# Films that contain zirconium and their surface energy and mean nearest-neighbour distance

The table lists the surface energy and mean nearest-neighbour distance of 18 films that contain zirconium, calculated with MACE-MPA-0+D3(BJ) in MACE 0.3.16.

```json
[
  {"crystal": "ZrHfSe4(100)", "crystal structure": "I-4m2", "film": "7.9 Å", "surface energy (J/m²)": 0.491, "mean nearest-neighbour distance (Å)": 2.5616},
  {"crystal": "ZrSnS4(110)", "crystal structure": "Imma", "film": "5.1 Å", "surface energy (J/m²)": 0.589, "mean nearest-neighbour distance (Å)": 2.4478},
  {"crystal": "ZrGeO4(100)", "crystal structure": "I-4m2", "film": "5.7 Å", "surface energy (J/m²)": 0.937, "mean nearest-neighbour distance (Å)": 1.8766},
  {"crystal": "ZrHfO4(010)", "crystal structure": "Pmmn", "film": "3.6 Å", "surface energy (J/m²)": 1.173, "mean nearest-neighbour distance (Å)": 2.0010},
  {"crystal": "Sr2ZrHfO6(100)", "crystal structure": "I4/m", "film": "5.7 Å", "surface energy (J/m²)": 1.264, "mean nearest-neighbour distance (Å)": 2.0961},
  {"crystal": "Sr2ZrTiO6(100)", "crystal structure": "I4/m", "film": "11.4 Å", "surface energy (J/m²)": 1.264, "mean nearest-neighbour distance (Å)": 2.0635},
  {"crystal": "ZrTiO4(100)", "crystal structure": "C2/m", "film": "10.3 Å", "surface energy (J/m²)": 1.269, "mean nearest-neighbour distance (Å)": 1.9842},
  {"crystal": "ZrS2(100)", "crystal structure": "Pca2_1", "film": "6.4 Å", "surface energy (J/m²)": 1.269, "mean nearest-neighbour distance (Å)": 2.4366},
  {"crystal": "BaSrZr2O6(100)", "crystal structure": "I-42m", "film": "11.8 Å", "surface energy (J/m²)": 1.314, "mean nearest-neighbour distance (Å)": 2.1656},
  {"crystal": "BaZrO3(100)", "crystal structure": "I4/mcm", "film": "9.0 Å", "surface energy (J/m²)": 1.377, "mean nearest-neighbour distance (Å)": 2.1758},
  {"crystal": "Sr2ZrSnO6(100)", "crystal structure": "I4/m", "film": "11.6 Å", "surface energy (J/m²)": 1.400, "mean nearest-neighbour distance (Å)": 2.1385},
  {"crystal": "ZrO2(100)", "crystal structure": "P4_2/nmc", "film": "9.0 Å", "surface energy (J/m²)": 1.641, "mean nearest-neighbour distance (Å)": 2.0830},
  {"crystal": "ZrSiO4(101)", "crystal structure": "I4_1/a", "film": "12.9 Å", "surface energy (J/m²)": 1.741, "mean nearest-neighbour distance (Å)": 1.7320},
  {"crystal": "ZrSnO4(001)", "crystal structure": "I4_1/amd", "film": "5.2 Å", "surface energy (J/m²)": 1.798, "mean nearest-neighbour distance (Å)": 2.0398},
  {"crystal": "ZrPdSn(110)", "crystal structure": "half-Heusler", "film": "4.5 Å", "surface energy (J/m²)": 1.830, "mean nearest-neighbour distance (Å)": 2.7184},
  {"crystal": "ZrSiSe(100)", "crystal structure": "P4/nmm", "film": "12.6 Å", "surface energy (J/m²)": 1.855, "mean nearest-neighbour distance (Å)": 2.6477},
  {"crystal": "Li2ZrO3(010)", "crystal structure": "C2/c", "film": "4.5 Å", "surface energy (J/m²)": 2.658, "mean nearest-neighbour distance (Å)": 2.0412},
  {"crystal": "ZrPtSi(001)", "crystal structure": "Pnma", "film": "15.1 Å", "surface energy (J/m²)": 2.813, "mean nearest-neighbour distance (Å)": 2.5564}
]
```

A comparison of the mean nearest-neighbour distance and surface energy columns reveals no consistent trend. Although the mean nearest-neighbour distance of ZrHfSe4(100), 2.5616 Å, is almost equal to that of ZrPtSi(001), 2.5564 Å, their surface energies differ clearly, at 0.491 J/m² and 2.813 J/m². Separating the 3 crystals that contain silicon from the others gives mean surface energies of 2.136 J/m² and 1.352 J/m², respectively. ZrPtSi(001) and ZrHfSe4(100) mark the two ends of the surface energy range, at 2.813 J/m² and 0.491 J/m² respectively.